## Calculated work function and density of states near the Fermi level of films with (010) faces

Listed below are the work function and density of states near the Fermi level of 14 films with (010) faces, as calculated with PBEsol in SIESTA 5.4.2. Prior to these calculations, the structures were relaxed with r2SCAN.

```
crystal           crystal structure    film  work function (eV)  DOS within 0.2 eV of the Fermi level (states/eV per atom)
Ca3Au(010)                     Pnma   9.7 Å                 1.5                                                        0.8
YNiC2(010)                     Amm2   4.5 Å                 3.7                                                        0.7
TaAsP(010)                     C2/m   5.0 Å                 4.5                                                        0.7
Zr3Ru2MoSi3(010)               Amm2  11.8 Å                 3.7                                                        0.6
PtRu5(010)                     Pmmn  12.9 Å                 5.1                                                        1.2
W2MoSi5Ge(010)                   Cm   6.8 Å                 4.3                                                        0.7
Ta3WMo2(010)                   Amm2   9.6 Å                 3.5                                                        1.0
Cu2GeS3(010)                   Imm2  22.1 Å                 4.8                                                        0.1
NiPdSi2(010)                 Pmn2_1  10.7 Å                 4.7                                                        0.3
Cu4Pd(010)                     I4/m   7.3 Å                 4.5                                                        0.3
Ni3Sn3Bi(010)                    Cm   8.2 Å                 4.3                                                        0.7
W3MoSi8(010)                   Cmmm   7.8 Å                 4.4                                                        0.6
YSc5N6(010)                    Cmmm  13.6 Å                 3.6                                                        0.0
CoNiSi2(010)                 Pmc2_1  17.3 Å                 4.0                                                        0.4
```

The highest density of states near the Fermi level in the table is found for PtRu5(010) (1.2 states/eV per atom), and the lowest density of states near the Fermi level for YSc5N6(010) (0.0 states/eV per atom). When the crystals are compared by density of states near the Fermi level, no consistent pattern in the work function emerges.